## Density and mean nearest-neighbour distance of crystals that contain nitrogen

Ran 10 crystals that contain nitrogen in UPET with PET-MAD-S 1.6. The table lists the resulting density and mean nearest-neighbour distance. Not computed: mean atomic mass. It is fixed by the formula.

\begin{tabular}{lrrrr}
\hline
crystal & structure & density (g/cm³) & mean atomic mass (u) & mean nearest-neighbour distance (Å) \\
\hline
HfTaN2 & R3m & 11.573 & 96.86 & 2.053 \\
GaInN2 & F-43m & 6.556 & 53.14 & 2.011 \\
Ta4Nb4SiCN4 & C222 & 10.802 & 85.11 & 2.159 \\
BC2N & Pmm2 & 3.461 & 12.21 & 1.544 \\
BaSiN2 & Cmce & 5.272 & 48.36 & 1.996 \\
Nb5VN3 & Cm & 7.916 & 61.94 & 2.098 \\
Ta5MoN6 & P-6m2 & 14.106 & 90.40 & 2.208 \\
Ba3NaN & P6\_3/mmc & 3.522 & 89.80 & 3.013 \\
CuAsN2 & C2 & 6.040 & 41.62 & 1.845 \\
Hf2N & rutile & 13.447 & 123.66 & 2.215 \\
\hline
\end{tabular}

Mean atomic mass and mean nearest-neighbour distance tend to rise together here. There are exceptions. One case that does not fit: HfTaN2 against Ta4Nb4SiCN4. The mean atomic mass of HfTaN2 is higher (96.86 u against 85.11 u). Its mean nearest-neighbour distance is smaller (2.053 Å against 2.159 Å). Similar mean atomic mass, different mean nearest-neighbour distance: Ta5MoN6 (90.40 u, 2.208 Å) and Ba3NaN (89.80 u, 3.013 Å). For mean nearest-neighbour distance, Ba3NaN is at the top with 3.013 Å and BC2N at the bottom with 1.544 Å.